### Calculated surface energy, mean nearest-neighbour distance and work function: films that contain molybdenum

Calculations with PBE in Quantum ESPRESSO gave surface energy, mean nearest-neighbour distance and work function for 11 films that contain molybdenum. The table collects the results.

| crystal | crystal structure | film | surface energy (J/m²) | mean nearest-neighbour distance (Å) | work function (eV) |
|---|---|---|---|---|---|
| CoMo2S4(100) | C2/m | 5.6 Å | 2.366 | 2.214 | 3.87 |
| NbMo2(0001) | CdI2 type | 8.4 Å | 3.103 | 2.612 | 3.97 |
| HfMoN2(11-20) | P-6m2 | 7.4 Å | 2.074 | 2.118 | 4.06 |
| MoSiGe(110) | I4mm | 7.0 Å | 1.874 | 2.575 | 4.22 |
| W3Mo2(100) | C2/m | 13.0 Å | 3.416 | 2.647 | 4.34 |
| MoP2(100) | C2/m | 3.7 Å | 1.407 | 2.439 | 4.63 |
| NbW2Mo2(010) | Cm | 6.8 Å | 3.031 | 2.689 | 4.68 |
| WMo3(110) | P4/mmm | 6.7 Å | 3.014 | 2.675 | 4.72 |
| WMo(010) | Cmmm | 9.0 Å | 3.046 | 2.683 | 4.75 |
| MoGe2(101) | I4/mmm | 12.4 Å | 1.517 | 2.662 | 4.80 |
| PtMo(100) | Pmma | 4.5 Å | 2.175 | 2.619 | 5.01 |

The work function is largest for PtMo(100) (5.01 eV). It is smallest for CoMo2S4(100) (3.87 eV). In most pairs of crystals, the one with the larger mean nearest-neighbour distance also has the larger work function. One exception is NbW2Mo2(010). Its mean nearest-neighbour distance of 2.689 Å exceeds the 2.619 Å of PtMo(100). Its work function, 4.68 eV, is nevertheless smaller than the 5.01 eV of PtMo(100). Another departure from the tendency involves NbMo2(0001) and MoP2(100). Of the two, NbMo2(0001) has the larger mean nearest-neighbour distance (2.612 Å versus 2.439 Å). Its work function is smaller, however, with 3.97 eV versus 4.63 eV for MoP2(100). Compare NbMo2(0001) and PtMo(100). Their mean nearest-neighbour distance is almost equal: 2.612 Å and 2.619 Å. Their work function is not: 3.97 eV and 5.01 eV.